Calculated mean nearest-neighbour distance and formation energy of crystals of three elements

Below are the mean nearest-neighbour distance and formation energy of 19 crystals of three elements. All values come from PET-MAD-S 1.6 calculations run in UPET.

<table>
<tr><th>crystal</th><th>structure</th><th>mean nearest-neighbour distance (Å)</th><th>formation energy (eV/atom)</th></tr>
<tr><td>GeSn3C2</td><td>Cmc2_1</td><td>2.2707</td><td>0.6543</td></tr>
<tr><td>GeSn2C</td><td>Pmn2_1</td><td>2.3037</td><td>0.5257</td></tr>
<tr><td>TlSiP</td><td>R3m</td><td>2.4427</td><td>0.1482</td></tr>
<tr><td>GaInSb2</td><td>R-3m</td><td>2.9153</td><td>0.0194</td></tr>
<tr><td>Zn6As3P</td><td>R-3m</td><td>2.4743</td><td>−0.0666</td></tr>
<tr><td>GaCuAu2</td><td>Heusler</td><td>2.7026</td><td>−0.0855</td></tr>
<tr><td>InAu2Bi</td><td>P-6m2</td><td>2.8516</td><td>−0.1250</td></tr>
<tr><td>In2GeTe4</td><td>I-4m2</td><td>2.8889</td><td>−0.1880</td></tr>
<tr><td>TiWSi2</td><td>Pmm2</td><td>2.6094</td><td>−0.2480</td></tr>
<tr><td>TaNbGe4</td><td>P2</td><td>2.6586</td><td>−0.2615</td></tr>
<tr><td>GaIn3Te4</td><td>Cmcm</td><td>2.8505</td><td>−0.3867</td></tr>
<tr><td>NbMoAs4</td><td>Cm</td><td>2.5814</td><td>−0.4420</td></tr>
<tr><td>Pd4Si3Ge</td><td>Pm</td><td>2.4535</td><td>−0.4758</td></tr>
<tr><td>GaInS3</td><td>P6_3/mmc</td><td>2.4618</td><td>−0.6714</td></tr>
<tr><td>Cd4Se3S</td><td>Pmmm</td><td>2.7842</td><td>−0.6759</td></tr>
<tr><td>ZrZnN2</td><td>P3m1</td><td>2.0307</td><td>−1.1739</td></tr>
<tr><td>ZrHfSe4</td><td>Cmmm</td><td>2.6324</td><td>−1.4295</td></tr>
<tr><td>Hf3CuN4</td><td>Pm-3m</td><td>2.2332</td><td>−1.4676</td></tr>
<tr><td>Hf3Ti2N5</td><td>C2/m</td><td>2.1775</td><td>−1.9392</td></tr>
</table>

- The formation energy is highest for GeSn3C2 (0.6543 eV/atom) and lowest for Hf3Ti2N5 (−1.9392 eV/atom).
- The mean nearest-neighbour distance and the formation energy appear unrelated in this table, at least in any clear way.
- The 3 crystals that contain hafnium have a mean formation energy of −1.6121 eV/atom, compared with −0.2158 eV/atom for the others.
- The mean nearest-neighbour distance barely differs between TiWSi2 (2.6094 Å) and ZrHfSe4 (2.6324 Å), yet the formation energy is −0.2480 eV/atom for the first and −1.4295 eV/atom for the second.